# Densities of states near the Fermi level of crystals that contain barium

For 6 crystals that contain barium, densities of states near the Fermi level were computed. The method was revTPSS, and the program was VASP. The table shows the results. These calculations start from structures relaxed with another method, PBE. The column for mean atomic mass is not a result of the calculations. It is taken from the formula.

```
crystal    structure  mean atomic mass (u)  DOS within 0.2 eV of the Fermi level (states/eV per atom)
BaCu2PbO4       Amm2                  67.0                                                       0.19
BaNi2As2        C2/m                  80.9                                                       0.74
BaTaInSi2       Cmmm                  97.9                                                       0.70
BaSrCu2O4       Amm2                  52.0                                                       0.18
Ba2NbAsO6     P4/mmm                  53.8                                                       0.07
BaPd2As2        C2/m                 100.0                                                       0.46
```

A higher density of states near the Fermi level mostly goes with a higher mean atomic mass. BaNi2As2 does not follow this. Its density of states near the Fermi level is higher than that of BaPd2As2, 0.74 states/eV per atom against 0.46 states/eV per atom. Yet its mean atomic mass is lower: 80.9 u against 100.0 u.